This report covers 6 films that contain silicon. Their surface energy, mean nearest-neighbour distance and minimum direct gap were obtained from HSE06 calculations carried out with VASP 6.6.1.

| crystal | crystal structure | film | surface energy (J/m²) | mean nearest-neighbour distance (Å) | minimum direct gap (eV) |
|---|---|---|---|---|---|
| SiN2(001) | Pa-3 | 4.4 Å | 2.309 | 1.58 | 4.482 |
| SiGeN2O(010) | Cc | 8.5 Å | 1.985 | 1.67 | 3.908 |
| LiInSi2O6(001) | C2/c | 7.6 Å | 1.433 | 1.68 | 3.292 |
| GaSiO3(10-11) | P-31m | 10.1 Å | 1.157 | 1.76 | 4.765 |
| Cu2SiSeS2(010) | Imm2 | 16.5 Å | 0.261 | 2.19 | 1.449 |
| CdAg2SiTe4(100) | I-42m | 9.4 Å | 0.472 | 2.59 | 1.224 |

The minimum direct gap and the mean nearest-neighbour distance broadly run against each other here. Where the minimum direct gap is larger, the mean nearest-neighbour distance is mostly smaller. An example that breaks the trend is GaSiO3(10-11), which has a larger minimum direct gap than SiGeN2O(010) (4.765 eV and 3.908 eV) but a mean nearest-neighbour distance that is larger (1.76 Å and 1.67 Å). The mean minimum direct gap is 3.988 eV among the 3 crystals that contain oxygen and 2.385 eV among the rest.